**Crystals of space group F-43m: formation energy and Poisson's ratio**

Each row gives one of 8 crystals of space group F-43m, with the formation energy and Poisson's ratio calculated with PBE in VASP 6.6.1.

```
crystal     formation energy (eV/atom)  Poisson's ratio
KNaGeF6                        −2.7076             0.27
Mg4SnPbO8                      −2.0999             0.31
CsRbSiF6                       −3.1455             0.32
Li4ZnCdCl8                     −1.5291             0.33
CsLiWO4                        −2.2875             0.33
Li2InPt                        −0.5751             0.37
Cd4SiSnO8                      −1.4458             0.38
TaAlWMo                         0.0697             0.42
```

Where the Poisson's ratio is higher, the formation energy is usually higher as well. CsRbSiF6 runs against this: its Poisson's ratio is higher than that of KNaGeF6 (0.32 against 0.27), yet its formation energy is lower (−3.1455 eV/atom against −2.7076 eV/atom).